Using GPAW with WC, the work function and density of states near the Fermi level were calculated for 13 films with (11-20) faces, and the table below gives the values. Structural relaxation had already been done with PBEsol, and the calculations use those structures.

```
crystal,crystal structure,film,work function (eV),DOS within 0.2 eV of the Fermi level (states/eV per atom)
MnFeSeS(11-20),R3m,5.2 Å,4.362,0.76
MoP(11-20),WC type,6.4 Å,4.596,0.75
CuIr(11-20),WC type,4.0 Å,4.520,1.08
Al6Cu3Ir(11-20),–,"8 Å, Al at the surface",4.671,0.28
ZrN(11-20),NiAs type,11.1 Å,3.734,0.56
HfB2(11-20),–,"8 Å, Hf at the surface",4.287,0.44
LaHg2(11-20),–,"8 Å, Hg at the surface",3.850,0.98
Si3C(11-20),R3m,9.9 Å,4.718,0.30
TiRh(11-20),WC type,8.6 Å,3.930,1.41
Ta2BP(11-20),–,"8 Å, B at the surface",4.477,0.56
Lu2Hf3B10(11-20),–,"8 Å, Lu at the surface",3.269,0.33
W3SbP2(11-20),–,"10 Å, Sb at the surface",4.504,0.64
Hf2AsP(11-20),P6_3/mmc,9.2 Å,3.994,0.46
```

Comparing work function with density of states near the Fermi level across the table reveals no clear pattern. CuIr(11-20) and Ta2BP(11-20) have nearly the same work function, 4.520 eV and 4.477 eV, but clearly different density of states near the Fermi level, 1.08 states/eV per atom and 0.56 states/eV per atom.